For this numerical experiment the minimum direct gaps of 8 crystals of space group Cmc2_1 were calculated with HSE06@PBE, using GPAW 26.7.0, and the results are collected in the following table. The structures used here were not relaxed in the present calculations but had previously been relaxed with LDA. Unlike the other columns, the mean atomic mass was not calculated but derived from the formula of each crystal.

| crystal | minimum direct gap (eV) | mean atomic mass (u) |
|---|---|---|
| Ba2YGaTe5 | 0.923 | 119.03 |
| Ba2InSbSe5 | 1.992 | 100.68 |
| LaTaO4 | 5.284 | 63.98 |
| K2Se3 | 1.408 | 63.02 |
| MgZn2O3 | 3.594 | 33.84 |
| Si2N2O | 6.604 | 20.04 |
| LiSi2N3 | 7.124 | 17.52 |
| Li2SiO3 | 7.668 | 14.99 |

On the whole, the minimum direct gap is smaller where the mean atomic mass is higher, even if not every pair of crystals follows this pattern. Not all crystals follow the trend, as Ba2InSbSe5 and K2Se3 show. The mean atomic mass is higher for Ba2InSbSe5 (100.68 u versus 63.02 u), but the minimum direct gap of Ba2InSbSe5, 1.992 eV, is larger than that of K2Se3, 1.408 eV.